Calculations with r2SCAN in VASP 6.6.1 have now been completed for 13 point defects in crystals that contain oxygen, and the table presents the resulting distance to the site's neighbours, change in volume per atom and density of states near the Fermi level.

```
crystal	crystal structure	defect	mean distance to neighbours (Å)	change in volume (%)	DOS within 0.4 eV of the Fermi level (states/eV per atom)
TiFeO3	R-3	25% Mn	1.9420	-1.6	0.30
CdO	rock salt	Br-doped, cell of 32 atoms	2.6340	5.5	0.04
Y3TiO6	P-62m	8.33% P	2.2975	5.3	0.27
CoPtO2	R-3m	Ge-doped, cell of 28 atoms	1.8982	1.7	0.38
BaRuO3	R-3m	Bi-doped, cell of 30 atoms	2.3126	6.8	0.56
KSrNbPO6	F-43m	Sc-doped, cell of 40 atoms	2.1179	0.2	0.26
Sr2HfRuO6	C2/m	16.7% N	2.0146	1.4	0.15
La2BiO2	I4/mmm	10% Lu	2.2010	-2.0	0.17
Sr2FeClO3	P4/nmm	16.7% N	1.7429	-0.2	0.18
CaCd3O4	P4/mmm	16.7% Sb	2.3813	4.8	0.11
CrO2	P4_2/mnm	Ga-doped, cell of 24 atoms	1.9528	0.5	0.29
Ag5Pb2O6	P-31m	16.7% As	1.8841	-2.6	0.12
HfTeO	P3m1	16.7% N	2.0877	1.7	0.12
```

A larger change in volume per atom is, for the most part, accompanied by a larger distance to the site's neighbours. This does not hold for Ge-doped CoPtO2 and La2BiO2 with 10% Lu. The change in volume per atom is 1.7 % for Ge-doped CoPtO2 and -2.0 % for La2BiO2 with 10% Lu, while the distance to the site's neighbours is 1.8982 Å and 2.2010 Å, so the distance to the site's neighbours of Ge-doped CoPtO2 is smaller. The distance to the site's neighbours ranges from 1.7429 Å for Sr2FeClO3 with 16.7% N to 2.6340 Å for Br-doped CdO.